Calculated Debye temperature, mean nearest-neighbour distance and Young's modulus for crystals of space group P4mm that contain germanium

This table holds Debye temperature, mean nearest-neighbour distance and Young's modulus of 13 crystals of space group P4mm that contain germanium, each computed with PET-OMat-S using UPET 0.3.1.

```
crystal      elastic Debye temperature (K)  mean nearest-neighbour distance (Å)  Young's modulus (GPa)
Pd2SiGe                             292.45                                 2.53                  108.8
CoPdSiGe                            349.30                                 2.40                  136.0
Ru4GeP                              407.32                                 2.34                  229.3
Ni2Pt2SiGe                          281.78                                 2.37                  137.5
FeCoSiGe                            330.16                                 2.43                  106.2
CoPd3Si2Ge2                         344.09                                 2.49                  140.2
WMoSi2Ge2                           525.08                                 2.64                  333.4
Pt2SiGe                             250.48                                 2.49                  123.9
VWSi3Ge                             569.57                                 2.59                  325.6
Ni2Ir2SiGe                          328.85                                 2.36                  185.0
TaMoSi3Ge                           546.35                                 2.65                  324.9
W2Mo2Si7Ge                          590.59                                 2.61                  369.0
TaIrRuGe                            306.81                                 2.64                  208.5
```

The Debye temperature ranges from 250.48 K for Pt2SiGe to 590.59 K for W2Mo2Si7Ge. As a rule, though not without exceptions, a crystal with a higher Debye temperature also has a higher Young's modulus. The comparison between CoPdSiGe and TaIrRuGe breaks the pattern. The Debye temperature is 349.30 K for CoPdSiGe and 306.81 K for TaIrRuGe, but the Young's modulus of CoPdSiGe, 136.0 GPa, is lower than the 208.5 GPa found for TaIrRuGe.

These calculations do not show whether all of these crystals can be made, and some exist only on paper.